For 6 point defects in crystals that contain lithium, the table gives the maximum atomic spin moment and gap between filled and empty levels. These are calculated values, obtained with TASK in VASP 6.6.1. We took the structures as relaxed with r2SCAN and did not relax them again.

| crystal | crystal structure | defect | max. spin moment of an atom (μB) | gap between filled and empty levels (eV) |
|---|---|---|---|---|
| LiO | P6_3/mmc | Fe-doped, cell of 72 atoms | 3.812 | 0.12 |
| LiTaO3 | R3c | Zn-doped, cell of 40 atoms | 0.744 | 0.41 |
| Li3TaO4 | I-43m | Zn-doped, cell of 32 atoms | 0.462 | 0.94 |
| LiNbO2 | P6_3/mmc | B-doped, cell of 32 atoms | 0.256 | 0.00 |
| Li3AlGa2O6 | C2/m | Ni-doped, cell of 48 atoms | 0.957 | 1.00 |
| Li6PBrO5 | F-43m | P vacancy, cell of 51 atoms | 1.083 | 0.00 |

Knowing the maximum atomic spin moment of a crystal here tells you little about its gap between filled and empty levels.